## Point defects in crystals that contain hydrogen compared by maximum atomic spin moment and gap between filled and empty levels

Each row of the table belongs to one of 8 point defects in crystals that contain hydrogen and shows its maximum atomic spin moment and gap between filled and empty levels, as the unnamed code calculates them with r2SCAN. Before these calculations, the crystal structures were relaxed with PBE.

```
crystal        crystal structure                                                                   defect  max. spin moment of an atom (μB)  gap between filled and empty levels (eV)
Fe2PbAs2H2O10               C2/m                                                                   25% Pt                              3.86                                      0.00
KNaH2S2                       Pm                                H vacancy (site 2 of 2), cell of 35 atoms                              0.66                                      0.67
Y2P3H6F3                    P321                                         P interstitial, cell of 43 atoms                              0.06                                      0.85
AgHF2                       R-3m                                              F vacancy, cell of 51 atoms                              0.06                                      0.36
Al2P3H3O9                 P6_3/m                                                N-doped, cell of 34 atoms                              0.51                                      1.79
Ba2CoH6O6                 P2_1/c                                               Cr-doped, cell of 60 atoms                              3.03                                      1.22
Sc2P3H3O9                 P6_3/m                                             Sc vacancy, cell of 33 atoms                              0.45                                      0.45
RbNaH2O2                      Pm  F interstitial, +1% biaxial strain in the (001) plane, cell of 37 atoms                              0.06                                      0.00
```

Knowing the maximum atomic spin moment of a crystal in this table tells us little about its gap between filled and empty levels.